### Elastic constant C33 and volume per atom of crystals of space group P3m1

Listed below are the elastic constant C33 and volume per atom of 13 crystals of space group P3m1. The values were calculated with the unnamed plane-wave code at the r2SCAN level.

| crystal | C33 (GPa) | volume per atom (Å³) |
|---|---|---|
| Sc3GaAs4 | 92.20 | 24.99 |
| AlIn2AsP2 | 139.40 | 24.76 |
| AlCuAg | 209.61 | 14.76 |
| Ga4SbAs2P | 156.14 | 23.57 |
| AgPdSnSb | 131.17 | 22.09 |
| Al3CoAg | 252.52 | 15.22 |
| MgCd3O4 | 159.84 | 15.20 |
| TiNbCN | 612.45 | 10.72 |
| MgTiN2 | 423.12 | 10.89 |
| TiAl2Mo3C2 | 329.20 | 13.29 |
| AlGa5SbP5 | 183.56 | 21.62 |
| GeSnPb4 | 58.33 | 37.53 |
| Zn5CdS3O3 | 169.24 | 16.30 |

As a general tendency, crystals whose volume per atom is larger have a lower elastic constant C33. An exception is provided by AlGa5SbP5 and MgCd3O4: AlGa5SbP5 has the larger volume per atom (21.62 Å³ against 15.20 Å³), yet its elastic constant C33 is higher (183.56 GPa against 159.84 GPa). The volumes per atom range from 10.72 Å³ for TiNbCN to 37.53 Å³ for GeSnPb4. The 3 crystals that contain titanium show a mean volume per atom of 11.63 Å³, compared with 21.60 Å³ for the remaining ones.